## Lattice parameter a, Poisson's ratio, longitudinal speed of sound and shear modulus of crystals with the fcc structure

This screening covered 8 crystals with the fcc structure. Their lattice parameter a, Poisson's ratio, longitudinal speed of sound and shear modulus were computed with MEAM in LAMMPS and are collected in the table.

```
crystal   a (Å)  Poisson's ratio  longitudinal speed of sound (km/s)  shear modulus (GPa)
Mg       4.5273            0.287                                 5.9                   18
Co       3.5366            0.303                                 5.9                   88
Pd       3.8891            0.383                                 4.7                   50
Ir       3.8400            0.248                                 5.5                  225
Cu       3.6133            0.339                                 4.9                   52
Al       4.0446            0.336                                 6.6                   29
Zr       4.5328            0.315                                 4.8                   40
Pt       3.9174            0.394                                 4.2                   66
```

Mg and Ir mark the lower and upper limits of the shear modulus, with 18 GPa and 225 GPa respectively. Sorting the table by lattice parameter a shows the shear modulus mostly decreasing as the lattice parameter a increases. The trend has exceptions. Ir has a larger lattice parameter a than Co (3.8400 Å against 3.5366 Å), yet its shear modulus, 225 GPa, is higher than that of Co, 88 GPa.